This table holds calculated values for 8 crystals of space group R-3m. It gives their effective electron mass and minimum direct gap. revPBE in Elk was used. The geometries used here were relaxed with another method, PBEsol.

```
crystal,electron mass (mₑ),minimum direct gap (eV)
AlCuO2,0.693,2.60
KBiS2,0.260,1.87
BaMgS2,0.459,2.78
SrMgS2,0.438,3.35
InCuO2,0.499,0.80
TiCdN2,1.192,1.17
RbBiS2,0.255,1.84
TlBiS2,0.147,0.31
```

The largest value of the minimum direct gap is 3.35 eV, for SrMgS2. The smallest is 0.31 eV, for TlBiS2. In this table, the minimum direct gap does not follow the effective electron mass in any clear way.